The table below lists the density and Young's modulus of 7 crystals of space group Pmm2, all calculated with PBE in VASP.

| crystal | density (g/cm³) | Young's modulus (GPa) |
|---|---|---|
| ZnCd3Se4 | 5.301 | 46.1 |
| ZnCd3Te2SeS | 5.277 | 43.5 |
| ScCuTeO | 5.615 | 91.5 |
| SrCdPCl | 4.059 | 28.2 |
| Al4SbAs2P | 3.503 | 95.6 |
| Zn2Cd2Te3Se | 5.449 | 46.3 |
| AlGaSbN | 5.092 | 70.7 |

For these crystals, the Young's modulus and the density appear to vary independently of one another. Averaged over the 3 crystals that contain tellurium, the density is 5.447 g/cm³, while the remaining crystals average 4.489 g/cm³. The density ranges from 3.503 g/cm³ for Al4SbAs2P to 5.615 g/cm³ for ScCuTeO.